## Minimum direct gaps calculated for crystals that contain fluorine

The 9 crystals that contain fluorine in the table below were treated with HSE06 in the unnamed code, and their calculated minimum direct gaps are listed. The crystal structures used in these calculations had previously been relaxed with r2SCAN. The mean atomic mass given in the table is derived from the composition alone and is not a result of the calculations.

```
crystal,mean atomic mass (u),minimum direct gap (eV)
Li2SiF6 (P321),17,11.02
MgF2 (rutile),21,9.47
CaF2 (Pnnm),26,8.98
CaF2 (fluorite),26,9.72
CaF2 (rutile),26,8.98
CaF2 (Pnma),26,10.02
CaF2 (P6_3/mmc),26,8.32
Li2SnF6 (P321),27,7.97
Li2PbF6 (P321),37,5.50
```

Crystals with a larger minimum direct gap generally have a lower mean atomic mass. The comparison of CaF2 (Pnma) with MgF2 runs counter to this trend. Although CaF2 (Pnma) has the larger minimum direct gap of the two (10.02 eV against 9.47 eV), its mean atomic mass is higher (26 u against 21 u). Of the crystals considered, Li2SiF6 has the largest minimum direct gap, at 11.02 eV, whereas Li2PbF6, at 5.50 eV, has the smallest.